Band gaps of crystals with the zinc-blende structure

HSE06 calculations in the unnamed code supplied the band gaps of the 6 crystals with the zinc-blende structure in the following table. Structural relaxation preceded these calculations and was done with r2SCAN. Mean atomic masses were obtained from the formulae rather than computed.

```
crystal,band gap (eV),mean atomic mass (u)
InBi,0.00,161.9
SnC,1.55,65.4
InP,1.35,72.9
MgTe,3.28,76.0
InAs,0.34,94.9
InSb,0.25,118.3
```

Sorting the table by mean atomic mass shows the band gap decreasing for the most part. A departure from this is found for MgTe and SnC. Although the mean atomic mass of MgTe is higher (76.0 u versus 65.4 u), its band gap is larger (3.28 eV versus 1.55 eV).